What follows are the calculated volume per atom and density of 7 crystals that contain sulfur. The method was PBEsol, and the program was CP2K. The mean atomic mass is not a computed result. It follows directly from each formula.

| crystal | volume per atom (Å³) | mean atomic mass (u) | density (g/cm³) |
|---|---|---|---|
| IrS2 (rutile) | 17.3 | 85.45 | 8.19 |
| Cd4SeS3 (Pm) | 26.2 | 78.10 | 4.95 |
| Zr3TiS8 (I-42m) | 19.9 | 48.17 | 4.02 |
| MgZn3S4 (P3m1) | 20.2 | 43.59 | 3.57 |
| Zn2Pb6Se5S3 (Pm) | 27.3 | 116.56 | 7.08 |
| TiS (rock salt) | 14.7 | 39.96 | 4.51 |
| Sb4Te3S3 (Cm) | 27.9 | 96.60 | 5.74 |

At the top of the volume per atom scale sits Sb4Te3S3, with 27.9 Å³. At the bottom sits TiS, with 14.7 Å³. In most cases, the crystals with the larger volume per atom also show the higher mean atomic mass. MgZn3S4 and IrS2 go against this tendency. MgZn3S4 has the larger volume per atom, 20.2 Å³ against 17.3 Å³. Yet its mean atomic mass is lower, 43.59 u against 85.45 u.